Elastic constant C13, transverse speed of sound and lattice parameter a of crystals of space group I-4m2

The table lists the elastic constant C13, transverse speed of sound and lattice parameter a of 8 crystals of space group I-4m2, calculated with PBEsol+D3(BJ) in SIESTA 5.4.2.

| crystal | C13 (GPa) | transverse speed of sound (km/s) | a (Å) |
|---|---|---|---|
| Al5As2P3 | 63.73 | 3.803 | 3.916 |
| Zn4CdSe3S2 | 63.95 | 2.269 | 3.952 |
| Zn5Te2S3 | 55.15 | 2.213 | 4.009 |
| Mg4CdSe3S2 | 49.29 | 2.084 | 4.154 |
| MgCd4Se5 | 50.23 | 1.632 | 4.279 |
| Zn2HgTe2Se | 46.29 | 1.586 | 4.293 |
| Cd4HgSe5 | 52.05 | 1.469 | 4.304 |
| Mg2HgTe2Se | 39.71 | 1.449 | 4.502 |

- The lowest elastic constant C13 belongs to Mg2HgTe2Se (39.71 GPa), the highest elastic constant C13 to Zn4CdSe3S2 (63.95 GPa).
- Crystals with a higher transverse speed of sound mostly have a higher elastic constant C13 as well.
- Compare Mg4CdSe3S2 with Cd4HgSe5: the transverse speed of sound is 2.084 km/s for Mg4CdSe3S2 and 1.469 km/s for Cd4HgSe5, while the elastic constant C13 is 49.29 GPa and 52.05 GPa. So the crystal with the higher transverse speed of sound here has the lower elastic constant C13.
- Compare Cd4HgSe5 and Mg2HgTe2Se: the transverse speed of sound is 1.469 km/s and 1.449 km/s, nearly equal, while the elastic constant C13 is 52.05 GPa and 39.71 GPa.